### Computed change in volume per atom and distance to the site's neighbours across point defects in crystals that contain indium

Below are 12 point defects in crystals that contain indium with their change in volume per atom and distance to the site's neighbours, each calculated in CP2K 2026.2 using PBE.

| crystal | crystal structure | defect | change in volume (%) | mean distance to neighbours (Å) |
|---|---|---|---|---|
| Sc3InN4 | Pmmm | Al-doped, cell of 32 atoms | -2.4 | 2.1762 |
| InCuPI | I2_12_12_1 | 25% Zn | 2.9 | 2.3534 |
| ScInN2 | P2/m | O-doped, cell of 24 atoms | 0.5 | 2.3540 |
| Al5In3Sb8 | Pm | As-doped, cell of 32 atoms | -1.4 | 2.6088 |
| AlIn2AsP2 | I-4m2 | Ge-doped, cell of 30 atoms | 0.2 | 2.6214 |
| In3SbP2 | C222 | 25% Si | 1.0 | 2.6216 |
| AgInTe2 | R3m | Cu-doped, cell of 28 atoms | -1.8 | 2.6273 |
| GaInSbAs | P3m1 | 11.1% Sn | 0.9 | 2.7691 |
| GaIn5As6 | Pm | Pb-doped, cell of 24 atoms | 1.9 | 2.7872 |
| KIn2AgS4 | I-4 | 6.25% Cl | 0.6 | 2.8261 |
| Al2Ga3InSb6 | P3m1 | 16.7% Hg | 0.6 | 2.8313 |
| InTe | I4/mcm | 6.25% Br | 0.4 | 2.8470 |

The change in volume per atom and the distance to the site's neighbours show no clear relation here. The distance to the site's neighbours is largest for InTe with 6.25% Br, at 2.8470 Å, and smallest for Al-doped Sc3InN4, at 2.1762 Å.